### Lattice parameter c, mean nearest-neighbour distance, formation energy and density across a set of crystals of space group I4_1/amd that contain selenium

The table below lists the lattice parameter c, mean nearest-neighbour distance, formation energy and density of 8 crystals of space group I4_1/amd that contain selenium. All values were calculated with MACE-MPA-0 in MACE 0.3.16.

```
crystal    c (Å)  mean nearest-neighbour distance (Å)  formation energy (eV/atom)  density (g/cm³)
GaCuSe2  10.6055                               2.6398                       -0.26              6.4
NbSe2    10.1823                               2.5622                       -0.58              6.2
LiSbSe2  11.5107                               2.8453                       -0.64              5.1
HfSiSe4   7.8914                               2.3710                       -0.68              5.6
LiInSe2  11.3505                               2.7272                       -0.77              5.2
TiSe2    10.7299                               2.5444                       -0.94              4.9
ScAgSe2  12.1767                               2.7399                       -1.05              5.7
ZrSe2    11.5015                               2.6823                       -1.19              5.0
```

Comparing any two crystals in the table, the one with the larger lattice parameter c will usually have the larger mean nearest-neighbour distance too. This is a general pattern rather than a rule without exceptions. One exception is given by TiSe2 and GaCuSe2, with values of lattice parameter c of 10.7299 Å and 10.6055 Å and values of mean nearest-neighbour distance of 2.5444 Å and 2.6398 Å. Here the crystal with the larger lattice parameter c, TiSe2, has the smaller mean nearest-neighbour distance.